# Density of states near the Fermi level, change in volume per atom and distance to the site's neighbours of point defects in crystals that contain palladium

I ran r2SCAN calculations in VASP 6.6.1 for 11 point defects in crystals that contain palladium and collected their density of states near the Fermi level, change in volume per atom and distance to the site's neighbours in the table below.

| crystal | crystal structure | defect | DOS within 0.4 eV of the Fermi level (states/eV per atom) | change in volume (%) | mean distance to neighbours (Å) |
|---|---|---|---|---|---|
| Pd2Si | P-62m | 11.1% Ga | 0.2 | 0.7 | 2.5354 |
| Ni2Pd4Ge3 | Amm2 | 25% Li | 0.2 | -2.9 | 2.5503 |
| SrPdAs | P6_3/mmc | Cd-doped, cell of 24 atoms | 0.4 | 1.4 | 2.5756 |
| PdIrSi2 | Pmn2_1 | 25% Zn | 0.3 | 0.3 | 2.6538 |
| PdTe2 | CdI2 type | Br-doped, cell of 27 atoms | 0.5 | 0.6 | 2.7787 |
| PdPtGe | Pm | 11.1% Zn | 0.2 | 0.2 | 2.7897 |
| Pd2SiGe | Pmc2_1 | 12.5% Bi | 0.3 | 2.8 | 2.7955 |
| Sr2InPd2 | C2/c | 25% Pb | 0.4 | 0.7 | 2.8522 |
| PdTe | NiAs type | 6.25% Bi | 0.5 | 3.6 | 3.0504 |
| Ca2Pd3Ge | R-3m | 12.5% Zr | 0.4 | -1.3 | 3.1629 |
| SrPd5 | P6/mmm | Ba-doped, cell of 36 atoms | 0.8 | 0.7 | 3.3981 |

The distance to the site's neighbours ranges from 2.5354 Å for Pd2Si with 11.1% Ga to 3.3981 Å for Ba-doped SrPd5. Distance to the site's neighbours and density of states near the Fermi level broadly move together. Most crystals with a larger distance to the site's neighbours also have a higher density of states near the Fermi level. Not every crystal fits. Compared with Cd-doped SrPdAs, PdPtGe with 11.1% Zn has a larger distance to the site's neighbours (2.7897 Å versus 2.5756 Å) but a lower density of states near the Fermi level (0.2 states/eV per atom versus 0.4 states/eV per atom). A close match in distance to the site's neighbours does not mean a close match in density of states near the Fermi level. Br-doped PdTe2 (2.7787 Å) and PdPtGe with 11.1% Zn (2.7897 Å) show this, with densities of states near the Fermi level of 0.5 states/eV per atom and 0.2 states/eV per atom.